Degree of spin polarisation near the Fermi level and density of states near the Fermi level of crystals of space group Pmm2 that contain tin from calculation

This table holds calculated values, not measured ones: the degree of spin polarisation near the Fermi level and density of states near the Fermi level of 6 crystals of space group Pmm2 that contain tin, obtained with PBEsol in VASP 6.6.1.

<table>
<tr><th>crystal</th><th>degree of spin polarisation (%)</th><th>DOS within 0.2 eV of the Fermi level (states/eV per atom)</th></tr>
<tr><td>Co2AgSn</td><td>64.2</td><td>1.316</td></tr>
<tr><td>InNi3Pd3Sn</td><td>43.8</td><td>1.138</td></tr>
<tr><td>CoNiSn2</td><td>45.9</td><td>0.602</td></tr>
<tr><td>V2SnPbH2</td><td>30.5</td><td>0.912</td></tr>
<tr><td>Co5CuSn2</td><td>65.0</td><td>1.473</td></tr>
<tr><td>InNi3Au3Sn</td><td>22.3</td><td>0.831</td></tr>
</table>

I find the highest density of states near the Fermi level for Co5CuSn2, 1.473 states/eV per atom, and the lowest for CoNiSn2, 0.602 states/eV per atom. As a tendency, the degree of spin polarisation near the Fermi level and the density of states near the Fermi level rise together in this table. Compare CoNiSn2 with V2SnPbH2. Although CoNiSn2 has the higher degree of spin polarisation near the Fermi level, 45.9 % against 30.5 %, its density of states near the Fermi level of 0.602 states/eV per atom is lower than that of V2SnPbH2, 0.912 states/eV per atom. If I take the 3 crystals that contain nickel, their densities of states near the Fermi level average 0.857 states/eV per atom. For the rest of the table the average is 1.234 states/eV per atom.